# Calculated density of states near the Fermi level and surface energy for films that contain palladium

What follows is a table of density of states near the Fermi level and surface energy for 11 films that contain palladium, computed with PBEsol in GPAW.

```json
[
  {"crystal": "Zr2ZnPd(110)", "crystal structure": "P4/mmm", "film": "7.1 Å", "DOS within 0.2 eV of the Fermi level (states/eV per atom)": 1.3, "surface energy (J/m²)": 1.8},
  {"crystal": "Li2GaPd(110)", "crystal structure": "F-43m", "film": "10.6 Å", "DOS within 0.2 eV of the Fermi level (states/eV per atom)": 0.4, "surface energy (J/m²)": 1.0},
  {"crystal": "PdSi(001)", "crystal structure": "Pmmn", "film": "10.0 Å", "DOS within 0.2 eV of the Fermi level (states/eV per atom)": 0.2, "surface energy (J/m²)": 1.2},
  {"crystal": "CoPdGe2(100)", "crystal structure": "Pmn2_1", "film": "5.1 Å", "DOS within 0.2 eV of the Fermi level (states/eV per atom)": 0.7, "surface energy (J/m²)": 1.6},
  {"crystal": "TiPdGe(10-10)", "crystal structure": "P-62m", "film": "15.1 Å", "DOS within 0.2 eV of the Fermi level (states/eV per atom)": 0.8, "surface energy (J/m²)": 2.0},
  {"crystal": "NiPd2RuGe2(100)", "crystal structure": "P4/nmm", "film": "7.3 Å", "DOS within 0.2 eV of the Fermi level (states/eV per atom)": 0.7, "surface energy (J/m²)": 1.6},
  {"crystal": "TiPd3(111)", "crystal structure": "Cu3Au type", "film": "8.9 Å", "DOS within 0.2 eV of the Fermi level (states/eV per atom)": 0.5, "surface energy (J/m²)": 1.9},
  {"crystal": "Pd3B(001)", "crystal structure": "Pnma", "film": "9.7 Å", "DOS within 0.2 eV of the Fermi level (states/eV per atom)": 0.4, "surface energy (J/m²)": 1.7},
  {"crystal": "Ti2ZnPd(110)", "crystal structure": "P4/mmm", "film": "6.8 Å", "DOS within 0.2 eV of the Fermi level (states/eV per atom)": 1.6, "surface energy (J/m²)": 1.9},
  {"crystal": "Lu2Pd2Pb(100)", "crystal structure": "P4/mbm", "film": "3.8 Å", "DOS within 0.2 eV of the Fermi level (states/eV per atom)": 0.6, "surface energy (J/m²)": 1.4},
  {"crystal": "LiPd2Bi(110)", "crystal structure": "P4/mmm", "film": "4.8 Å", "DOS within 0.2 eV of the Fermi level (states/eV per atom)": 0.4, "surface energy (J/m²)": 0.4}
]
```

Of the crystals in the table, Ti2ZnPd(110) has the highest density of states near the Fermi level (1.6 states/eV per atom) and PdSi(001) the lowest density of states near the Fermi level (0.2 states/eV per atom). As a rough guide, the crystals whose density of states near the Fermi level is higher are mostly also the ones whose surface energy is higher.

An example that does not fit is Lu2Pd2Pb(100), whose density of states near the Fermi level of 0.6 states/eV per atom is higher than the 0.4 states/eV per atom of Pd3B(001), while its surface energy, at 1.4 J/m², is lower than the 1.7 J/m² of Pd3B(001). Averaged over the 3 crystals that contain titanium, the density of states near the Fermi level is 1.0 states/eV per atom. For the remaining crystals the mean is 0.6 states/eV per atom.